### Results for crystals of four elements: formation energy and net spin moment per atom

For 7 crystals of four elements, formation energy and net spin moment per atom were calculated with PBEsol using VASP. The results are given below. Mean atomic masses are derived from the formulas, not from the calculations.

```
crystal,structure,formation energy (eV/atom),mean atomic mass (u),net moment per atom (μB)
FeCo3Cu3W,P-4m2,0.1601,75.89,0.52
Al6CoNiRu4,Cmmm,-0.6662,56.98,0.04
Hf2CrCN2,P3m1,-1.2630,74.83,0.33
MnCd3As2I2,P3m1,-0.1287,99.48,0.62
MnFeCo4Ni2,P3m1,0.0222,57.99,1.05
Ca3MnReSe7,I4mm,-0.8192,76.18,0.34
ZrRuPb2O6,Fm-3m,-1.8108,70.27,0.20
```

Of all entries, MnFeCo4Ni2 shows the largest net spin moment per atom (1.05 μB) and Al6CoNiRu4 the smallest (0.04 μB). The data show a tendency for formation energy to increase with net spin moment per atom: entries with a larger net spin moment per atom mostly have a higher formation energy. The tendency does not hold for Hf2CrCN2 compared with Al6CoNiRu4. With net spin moment per atom values of 0.33 μB and 0.04 μB, their formation energies are -1.2630 eV/atom and -0.6662 eV/atom, so the formation energy of Hf2CrCN2 is lower. Separating the 3 crystals that contain manganese from the others gives mean net spin moments per atom of 0.67 μB and 0.27 μB, respectively.